### Point defects in crystals that contain magnesium: distance to the site's neighbours and change in volume per atom

The table below lists 16 point defects in crystals that contain magnesium with their distance to the site's neighbours and change in volume per atom. All values were calculated with PBEsol in Quantum ESPRESSO.

| crystal | crystal structure | defect | mean distance to neighbours (Å) | change in volume (%) |
|---|---|---|---|---|
| MgAl2C2 | P-3m1 | 25% P | 2.3973 | 13.725 |
| Mg2GeSnO6 | R3 | Sb-doped, cell of 40 atoms | 2.2846 | 4.709 |
| MgZnCdO3 | Cm | 16.7% La | 2.2741 | 3.750 |
| MgZnGe2O6 | R3 | In-doped, cell of 40 atoms | 2.0984 | 3.059 |
| Mg2Zn3O5 | I-4m2 | 10% F | 2.1311 | 2.895 |
| MgZnO2 | P3m1 | 16.7% Ga | 1.9737 | 1.265 |
| Li2MgSi | P-43m | As-doped, cell of 32 atoms | 2.9801 | 0.608 |
| MgCuO2 | P2_1/m | In-doped, cell of 32 atoms | 2.1228 | 0.598 |
| MgCr2S4 | spinel | 25% Pd | 2.4338 | 0.494 |
| Mg2AsCl | P3m1 | S-doped, −1.2% biaxial strain in the (0001) plane, cell of 36 atoms | 2.4082 | 0.489 |
| MgZn3O4 | Pm | 16.7% Al | 1.8109 | 0.197 |
| Mg2Cd4TeSe5 | P3m1 | Al-doped, cell of 48 atoms | 2.5319 | 0.031 |
| MgAlInO4 | Imma | Co-doped, cell of 28 atoms | 1.9646 | -0.265 |
| Ba3MgNb2O9 | P-3m1 | 16.7% Ti | 2.0013 | -0.455 |
| MgCuSb | half-Heusler | 25% Ag | 2.6590 | -0.834 |
| MgHg4Te5 | I-4m2 | 20% Sb | 2.7727 | -1.238 |

The largest change in volume per atom in the table belongs to MgAl2C2 with 25% P (13.725 %). The smallest change in volume per atom belongs to MgHg4Te5 with 20% Sb (-1.238 %). Sorting by distance to the site's neighbours does not bring any clear order into change in volume per atom for this set. The distance to the site's neighbours of MgAl2C2 with 25% P (2.3973 Å) is very close to that of MgCr2S4 with 25% Pd (2.4338 Å). Their change in volume per atom, 13.725 % and 0.494 %, is clearly different.